I ran PBE calculations in the unnamed plane-wave code for 7 crystals of space group I4mm, and the table gives their Young's modulus, volume per atom and Poisson's ratio.

```
crystal,Young's modulus (GPa),volume per atom (Å³),Poisson's ratio
Ga4Bi3Sb,31,27.18,0.35
HfPtBi,81,22.79,0.34
LaAl3Pd,108,20.65,0.29
LaAl3Pt,114,20.62,0.29
YTaGa6,132,17.94,0.24
ZrTiPb2O6,59,14.57,0.29
NbAlPb2O6,222,12.38,0.28
```

In this set, Ga4Bi3Sb has the highest Poisson's ratio and YTaGa6 the lowest Poisson's ratio, with values of 0.35 and 0.24. Crystals with a higher Young's modulus mostly have a lower Poisson's ratio. Against this trend, HfPtBi has a Poisson's ratio of 0.34, which is higher than the 0.29 of ZrTiPb2O6, although its Young's modulus of 81 GPa is higher than the 59 GPa of ZrTiPb2O6. I expect the volumes from PBE to be slightly larger than measured, and the densities therefore slightly too low.